The following values are calculated, not measured: formation energy and volume per atom for 8 crystals of four elements, obtained with MACE-MPA-0 in MACE. The mean atomic mass requires no calculation beyond the formula itself.

```
crystal      structure  formation energy (eV/atom)  volume per atom (Å³)  mean atomic mass (u)
LaMg2NbO6         C2/m                      -2.894                  13.9                 37.64
TiNbVN3           I4mm                      -1.268                   9.8                 38.96
ScAlIn2N4         P4mm                      -0.559                  11.7                 44.70
ZrTa2GeO8        P-4m2                      -2.670                  11.5                 54.48
Al6Co2CuIr3      P-3m1                      -0.718                  13.0                 76.66
PtSnSe2S2         Imm2                      -0.369                  24.1                 89.31
Hf2Ru2AsP          P-6                      -0.936                  15.7                110.84
SnPbTeSe           R3m                      -0.433                  31.7                133.12
```

Of the crystals listed, PtSnSe2S2 has the highest formation energy, at -0.369 eV/atom, while LaMg2NbO6 has the lowest, at -2.894 eV/atom. As a rule, though not without exceptions, a higher formation energy goes together with a higher mean atomic mass in this table. This does not hold for ScAlIn2N4 and Hf2Ru2AsP. Although the formation energy of ScAlIn2N4 is higher (-0.559 eV/atom compared with -0.936 eV/atom), its mean atomic mass is lower (44.70 u compared with 110.84 u).